### Elastic constant C13, minimum direct gap, transverse speed of sound and elastic constant C11 of crystals that contain zinc

The elastic constant C13, minimum direct gap, transverse speed of sound and elastic constant C11 below were calculated for 11 crystals that contain zinc with PBEsol, using VASP 6.6.1.

| crystal | C13 (GPa) | minimum direct gap (eV) | transverse speed of sound (km/s) | C11 (GPa) |
|---|---|---|---|---|
| K4ZnAs2 (R-3m) | 7.24 | 0.8 | 1.8 | 30 |
| Zn2CdTe3 (P3m1) | 29.71 | 0.8 | 1.8 | 76 |
| ZnAlPS (R3m) | 45.82 | 2.0 | 3.5 | 143 |
| Zn2CdSe3 (I-4m2) | 50.81 | 0.9 | 2.0 | 96 |
| Zn3HgSe4 (P-4m2) | 52.27 | 0.4 | 2.0 | 100 |
| Zn4CdSe3S2 (I-4m2) | 56.53 | 1.2 | 2.3 | 110 |
| Mg4ZnCdO6 (P-3m1) | 88.89 | 2.2 | 4.2 | 290 |
| Zn2GeO4 (I-42d) | 97.68 | 1.9 | 2.7 | 140 |
| MgZn4O5 (I-4m2) | 126.76 | 1.0 | 2.8 | 216 |
| Zn3CdSiSnO8 (R3m) | 134.38 | 1.0 | 2.2 | 216 |
| ZnGeN2 (I-42d) | 146.12 | 1.6 | 4.0 | 260 |

Mg4ZnCdO6 tops the table in minimum direct gap with 2.2 eV, while Zn3HgSe4 is at the bottom with 0.4 eV. Minimum direct gap and transverse speed of sound mostly rise together: a larger minimum direct gap usually means a higher transverse speed of sound.

K4ZnAs2 and Zn3HgSe4 are an exception. With 0.8 eV against 0.4 eV, K4ZnAs2 has the larger minimum direct gap, yet its transverse speed of sound of 1.8 km/s is lower than the 2.0 km/s of Zn3HgSe4. The minimum direct gap averages 0.8 eV among the 3 crystals that contain selenium and 1.4 eV among the rest.